We report here the energy above the bulk and layer spacing of 14 sheets that contain selenium. Each value comes from a PBE+D3(BJ) calculation run in the unnamed code.

| crystal | form | energy above the bulk (J/m²) | layer spacing (Å) |
|---|---|---|---|
| PtTeSe | 2 layers | 0.895 | 5.00 |
| TiSe2 | 4 layers | 0.621 | 5.91 |
| Sb2Se3 | 3 layers | 0.551 | 5.92 |
| ZrTiSe4 | 4 layers | 0.551 | 5.96 |
| Mo3Se2S4 | 2 layers | 0.580 | 6.14 |
| ZrTiTe2Se2 | 2 layers | 0.549 | 6.30 |
| Hf2TeSe2S | 4 layers | 0.432 | 6.31 |
| Ga3SeS2 | 3 layers | 0.310 | 7.80 |
| ZnSnSe2 | 3 layers | 0.441 | 7.85 |
| AlGa2In3Se3S3 | 3 layers | 0.334 | 8.04 |
| Ga2TeSe | 2 layers | 0.330 | 8.07 |
| InSe | 3 layers | 0.302 | 8.38 |
| GaSbTeSe2 | 2 layers | 0.492 | 9.47 |
| BiSbSe3 | 2 layers | 0.415 | 9.48 |

Among these crystals, PtTeSe has the highest energy above the bulk (0.895 J/m²), while InSe has the lowest (0.302 J/m²). There is a general tendency for the energy above the bulk to be lower in crystals whose layer spacing is larger. Against this trend, GaSbTeSe2 has a larger layer spacing than Ga3SeS2 (9.47 Å versus 7.80 Å), and still the energy above the bulk of GaSbTeSe2 is higher: 0.492 J/m² against 0.310 J/m². Averaged over the 4 crystals that contain gallium, the energy above the bulk is 0.366 J/m². For the remaining crystals the average is 0.534 J/m².